# Shear modulus, band gap and elastic constant C13 for a set of crystals that contain barium

Here we compare 6 crystals that contain barium. For each one the table gives the shear modulus, band gap and elastic constant C13. The values come from LDA calculations in Quantum ESPRESSO 7.5.

```
crystal  structure  shear modulus (GPa)  band gap (eV)  C13 (GPa)
BaScO2F     P4/mmm                 84.7            3.1       64.2
BaTiO3         R3m                 72.5            2.1       58.0
Ba2AsCl       R-3m                 18.4            0.8       24.6
BaZrO3      I4/mcm                 86.8            3.3      102.8
BaO2        I4/mmm                 44.0            2.0       39.0
BaGaO2F     P4/mmm                 88.7            1.2       88.3
```

The elastic constant C13 and the shear modulus tend to rise together. A higher elastic constant C13 usually goes with a higher shear modulus. BaGaO2F has an elastic constant C13 of 88.3 GPa and a shear modulus of 88.7 GPa. BaZrO3 has a higher elastic constant C13, 102.8 GPa. Its shear modulus, 86.8 GPa, is nonetheless lower. This pair goes against the trend. Ba2AsCl shows the lowest shear modulus, 18.4 GPa. BaGaO2F shows the highest, 88.7 GPa.